We report the calculated maximum atomic spin moment and lattice parameter a of 8 crystals of space group P3_2 that contain fluorine. All values come from PBE+U runs in VASP 6.6.1.

```
crystal,max. spin moment of an atom (μB),a (Å)
VNiOF5,1.84,5.21
V2OF5,1.85,5.32
VB2O4F,1.95,6.15
CrB2O4F,3.00,6.23
CoB2O4F,1.95,6.77
MnB2O4F,3.92,6.85
VAl2O4F,1.92,7.21
MnAl2O4F,3.94,7.33
```

A larger maximum atomic spin moment mostly goes with a larger lattice parameter a. The trend does not hold for CrB2O4F and VAl2O4F. Although the maximum atomic spin moment of CrB2O4F is larger (3.00 μB versus 1.92 μB), its lattice parameter a, 6.23 Å, is smaller than that of VAl2O4F, 7.21 Å.

For the 4 crystals that contain vanadium, the maximum atomic spin moment averages 1.89 μB, compared with 3.20 μB for the rest. The maximum atomic spin moment spans from 1.84 μB for VNiOF5 to 3.94 μB for MnAl2O4F. Whether each of these crystals can actually be made is not addressed by such calculations. Some are known only as hypothetical structures.